### Table of maximum shift of a host atom and gap between filled and empty levels for point defects in crystals that contain oxygen

Here 20 point defects in crystals that contain oxygen are listed with maximum shift of a host atom and gap between filled and empty levels. These values were calculated in VASP with PBEsol.

```
crystal      crystal structure                                                                defect  max. shift of a host atom (Å)  gap between filled and empty levels (eV)
WO3                     P4/mmm  W vacancy, −0.5% biaxial strain in the (001) plane, cell of 31 atoms                          0.212                                       0.0
YTaO4                     P2/c                                          Ta vacancy, cell of 23 atoms                          0.731                                       0.0
NaLiNb2O6                   R3                                          Na vacancy, cell of 39 atoms                          0.083                                       0.0
AgReO4                  I4_1/a                                          Ag vacancy, cell of 23 atoms                          0.268                                       0.0
Zn2Al3GaO8                R-3m                                   Ga-on-Zn antisite, cell of 28 atoms                          0.029                                       0.0
SnSiO4                    Cmmm                                          Si vacancy, cell of 23 atoms                          0.361                                       0.0
Zr3HfO8                  I-42m                            Zr vacancy (site 1 of 2), cell of 23 atoms                          0.295                                       0.0
GaInO3                     R3c                                          Ga vacancy, cell of 39 atoms                          0.234                                       0.0
ZrHf3O8                   P2/m                                     Li interstitial, cell of 25 atoms                          0.302                                       0.0
ZrTiPb2O6                 Pmm2                                     Ti interstitial, cell of 31 atoms                          0.915                                       0.2
Mg3Pb2As2O2             I4/mmm                                     Mg interstitial, cell of 37 atoms                          1.218                                       0.4
CaZnO2                    P3m1                             O vacancy (site 1 of 6), cell of 35 atoms                          0.070                                       0.8
YInO3                      R32                             O vacancy (site 2 of 2), cell of 29 atoms                          0.200                                       1.2
TeO2                  P4_12_12                                           O vacancy, cell of 23 atoms                          0.262                                       1.5
ZrO2                      C2/m                             O vacancy (site 4 of 4), cell of 35 atoms                          0.092                                       1.6
HfGeO4                    Cmmm                   O vacancy (next to 1 Ge and 2 Hf), cell of 23 atoms                          0.532                                       1.8
Ba2SO                     R-3m                                      O interstitial, cell of 29 atoms                          0.288                                       2.1
CaSiO3                     P-1                             O vacancy (site 1 of 9), cell of 29 atoms                          0.308                                       4.3
YScO3                      R3c                                    Sc-on-Y antisite, cell of 30 atoms                          0.151                                       4.3
Hf3GeO8                  P-4m2                     Ge-on-Hf antisite (site 1 of 2), cell of 24 atoms                          0.166                                       4.5
```

In this table the maximum shift of a host atom and the gap between filled and empty levels show no clear relation. The crystals the Li interstitial in ZrHf3O8 and the O vacancy in CaSiO3 have nearly the same maximum shift of a host atom, 0.302 Å and 0.308 Å. Their gap between filled and empty levels differs clearly, with 0.0 eV for the Li interstitial in ZrHf3O8 and 4.3 eV for the O vacancy in CaSiO3. At 1.218 Å, the Mg interstitial in Mg3Pb2As2O2 has the largest maximum shift of a host atom in the table. At the other end stands the Ga-on-Zn antisite in Zn2Al3GaO8, with 0.029 Å.